Listed here are 10 crystals of four elements together with their formation energy and volume per atom. The calculations used PBEsol as implemented in VASP 6.6.1.

| crystal | structure | formation energy (eV/atom) | volume per atom (Å³) |
|---|---|---|---|
| AlInB2Sb4 | P222 | 0.569 | 20.6 |
| Ga2InAs2N | P3m1 | 0.004 | 20.4 |
| InCu2Au2Sn | I4mm | -0.134 | 17.5 |
| MgPb2SeS2 | Imm2 | -0.776 | 24.1 |
| Y2ScGaN4 | P-42m | -1.250 | 15.2 |
| ZnAg2SiO4 | Pc | -1.452 | 12.8 |
| Ba2NaIO6 | Fm-3m | -1.979 | 14.3 |
| Ba2GeSnO6 | P4/mmm | -2.264 | 13.1 |
| K2BiSbF12 | Cmmm | -2.398 | 17.4 |
| HfTaW2O8 | P-1 | -2.465 | 11.6 |

The formation energy is highest for AlInB2Sb4 and lowest for HfTaW2O8, at 0.569 eV/atom and -2.465 eV/atom respectively. As a rule, the entries with a higher formation energy are also those with a larger volume per atom. ZnAg2SiO4 and K2BiSbF12 go against this: ZnAg2SiO4 has the higher formation energy of the two (-1.452 eV/atom against -2.398 eV/atom), yet its volume per atom is smaller, 12.8 Å³ against 17.4 Å³. Another case runs against the tendency. The formation energy of Ga2InAs2N (0.004 eV/atom) is higher than that of MgPb2SeS2 (-0.776 eV/atom), whereas the volume per atom of Ga2InAs2N (20.4 Å³) is smaller than the volume per atom of MgPb2SeS2 (24.1 Å³). For the 3 entries that contain indium, the mean formation energy comes to 0.146 eV/atom, while the rest come to -1.798 eV/atom.